**Calculated distance to the site's neighbours and change in volume per atom across point defects in crystals that contain aluminium**

Calculations with PET-OMat-S in UPET 0.3.1 supply the distance to the site's neighbours and change in volume per atom of the 11 point defects in crystals that contain aluminium gathered in the following table.

```
crystal,crystal structure,defect,mean distance to neighbours (Å),change in volume (%)
ScAl2,cubic Laves,"Zr-doped, cell of 24 atoms",3.17,-0.436
AlIn7N8,P-42m,14.3% Hg,2.31,1.334
AlN,rock salt,"C-doped, cell of 54 atoms",2.02,1.438
Zr5Al2C3,R-3m,"N-doped, cell of 30 atoms",2.31,-0.529
Al4B4Sb5As3,P3m1,"Ge-doped, cell of 48 atoms",2.28,-0.073
AlAs,NiAs type,"Ge-doped, cell of 72 atoms",2.69,0.150
Al3GaO6,R3,"Si-doped, cell of 40 atoms",1.84,-1.193
Al5Co2NiCu2,P4mm,20% Si,2.63,-1.182
Al7CuRu8,I4/mmm,"Zn-doped, cell of 32 atoms",2.61,0.126
Al10WMo,P312,3.33% Zn,2.79,0.002
Al,fcc,3.7% Ta,2.84,0.439
```

Here the change in volume per atom and the distance to the site's neighbours appear to vary independently of each other. Despite almost equal changes in volume per atom, −1.193 % for Si-doped Al3GaO6 and −1.182 % for Al5Co2NiCu2 with 20% Si, the two differ clearly in distance to the site's neighbours: 1.84 Å against 2.63 Å.